The density and volume per atom of 10 crystals that contain oxygen were calculated with PBE in VASP 6.6.1, and the results are collected in the following table. Only the mean atomic mass does not stem from the calculations, since the formula already determines it.

| crystal | density (g/cm³) | volume per atom (Å³) | mean atomic mass (u) |
|---|---|---|---|
| Ba5HfO2 (R-3m) | 4.09 | 45.5 | 112.1 |
| Be3Se2O (P31m) | 2.45 | 22.7 | 33.5 |
| MgSn2O3 (P6/mmm) | 4.02 | 21.3 | 51.6 |
| TiO2 (Cm) | 2.45 | 18.1 | 26.6 |
| Bi2TeO4 (R-3m) | 9.04 | 16.0 | 87.1 |
| Ta4O (Pmmm) | 15.65 | 15.7 | 148.0 |
| Ti6O (P-31m) | 4.68 | 15.4 | 43.3 |
| Zn2O (cubic Laves) | 6.13 | 13.3 | 48.9 |
| RhO (P4/mmm) | 9.39 | 10.5 | 59.5 |
| SnO3 (Cu3Au type) | 6.88 | 10.1 | 41.7 |

As a rule, though not without exceptions, a higher density goes together with a smaller volume per atom in this table. One exception is Ta4O compared with SnO3. Its density of 15.65 g/cm³ exceeds the 6.88 g/cm³ of SnO3, while its volume per atom of 15.7 Å³ is larger than the 10.1 Å³ of SnO3. The density of Ta4O exceeds that of SnO3 even though Ta4O has the larger volume per atom. This is explained by the mean atomic mass, which is 148.0 u for Ta4O and only 41.7 u for SnO3. Because density equals mean atomic mass over volume per atom, the heavier atoms of Ta4O more than make up for the extra room they occupy. We find another departure from the pattern in Ba5HfO2 and TiO2. With 4.09 g/cm³, the density of Ba5HfO2 is higher than the 2.45 g/cm³ of TiO2, and yet the volume per atom of Ba5HfO2, 45.5 Å³, is larger than that of TiO2, 18.1 Å³. Why is Ba5HfO2 denser than TiO2 when its atoms have more room? The answer is the mass of those atoms. With a mean atomic mass of 112.1 u, against 26.6 u for TiO2, the numerator in mean atomic mass over volume per atom grows by more than the denominator, and the density of Ba5HfO2 comes out higher. Of all the crystals in the table, Ba5HfO2 has the largest volume per atom, 45.5 Å³, and SnO3 the smallest, 10.1 Å³.